## Computed formation energy, mean nearest-neighbour distance and density for crystals that contain hafnium

This table covers 10 crystals that contain hafnium. Its columns give the formation energy, mean nearest-neighbour distance and density, computed with PBE using Quantum ESPRESSO.

| crystal | formation energy (eV/atom) | mean nearest-neighbour distance (Å) | density (g/cm³) |
|---|---|---|---|
| HfTiO4 (P2/c) | −3.29 | 1.962 | 6.181 |
| Hf3SnO8 (I-42m) | −2.98 | 2.044 | 9.434 |
| BaSc2HfO6 (P4/mmm) | −2.87 | 2.151 | 6.345 |
| HfNb5N6 (Cmmm) | −1.13 | 2.195 | 9.170 |
| ZrHfMo4N6 (P3m1) | −0.69 | 2.205 | 9.504 |
| Hf3TiN4 (Pm-3m) | −1.72 | 2.243 | 11.761 |
| Hf6CN5 (P-3m1) | −1.63 | 2.271 | 13.439 |
| ZrHfC2 (P-6m2) | −0.78 | 2.333 | 9.538 |
| HfTaNi6 (P-6m2) | −0.43 | 2.532 | 11.681 |
| Hf2Ta (cubic Laves) | 0.55 | 2.981 | 14.103 |

Now compare the formation energy with the mean nearest-neighbour distance. Crystals whose formation energy is higher mostly have a larger mean nearest-neighbour distance too. This is a tendency, not a strict rule. HfNb5N6 and Hf3TiN4 break the pattern. The formation energy of HfNb5N6 is higher: −1.13 eV/atom against −1.72 eV/atom. But its mean nearest-neighbour distance is smaller: 2.195 Å against 2.243 Å.